## Change in volume per atom, substitution energy, distance to the site's neighbours and maximum atomic spin moment across chromium-doped crystals

This memo reports change in volume per atom, substitution energy, distance to the site's neighbours and maximum atomic spin moment for 10 chromium-doped crystals. All values come from PBEsol calculations in the unnamed code.

| crystal | crystal structure | defect | change in volume (%) | substitution energy (eV) | mean distance to neighbours (Å) | max. spin moment of an atom (μB) |
|---|---|---|---|---|---|---|
| VO2 | Pnma | Cr-doped, cell of 24 atoms | 0.10 | 1.15 | 1.93 | 2.20 |
| MgMn4O6 | P-1 | Cr-doped, cell of 33 atoms | −1.77 | −0.25 | 1.97 | 3.60 |
| Cu2ZnSnS4 | I-42m | Cr-doped, cell of 40 atoms | 0.15 | 1.29 | 2.32 | 3.10 |
| Rh2WO6 | P4_2/mnm | Cr-doped, cell of 36 atoms | −1.52 | 1.47 | 1.91 | 1.45 |
| MnGa2Se4 | I-4 | Cr-doped, cell of 35 atoms | 0.32 | 0.87 | 2.46 | 4.19 |
| NiSbSe | P2_13 | Cr-doped, cell of 24 atoms | 1.24 | 0.75 | 2.55 | 2.37 |
| CaF2 | fluorite | Cr-doped, cell of 24 atoms | −0.84 | 6.23 | 2.30 | 3.35 |
| ZnS | zinc blende | Cr-doped, cell of 32 atoms | 0.29 | 1.80 | 2.34 | 3.26 |
| InGaZnO4 | R3m | Cr-doped, cell of 28 atoms | −2.55 | −0.36 | 2.03 | 2.58 |
| TiN | rock salt | Cr-doped, cell of 32 atoms | −0.56 | 3.00 | 2.08 | 1.86 |

Crystals with a larger change in volume per atom mostly have a larger distance to the site's neighbours as well. Compare Cr-doped VO2 and Cr-doped CaF2. The change in volume per atom of Cr-doped VO2 is larger, 0.10 % against −0.84 %, yet its distance to the site's neighbours of 1.93 Å is smaller than the 2.30 Å of Cr-doped CaF2. The tendency also fails for Cr-doped Rh2WO6 relative to Cr-doped InGaZnO4. The change in volume per atom of Cr-doped Rh2WO6 is larger, at −1.52 % against −2.55 %, but its distance to the site's neighbours is smaller, at 1.91 Å against 2.03 Å. At 2.55 Å, the distance to the site's neighbours of Cr-doped NiSbSe is the largest in the set. Cr-doped Rh2WO6 has the smallest, 1.91 Å. The mean distance to the site's neighbours is 1.96 Å over the 4 crystals that contain oxygen and 2.34 Å over the others.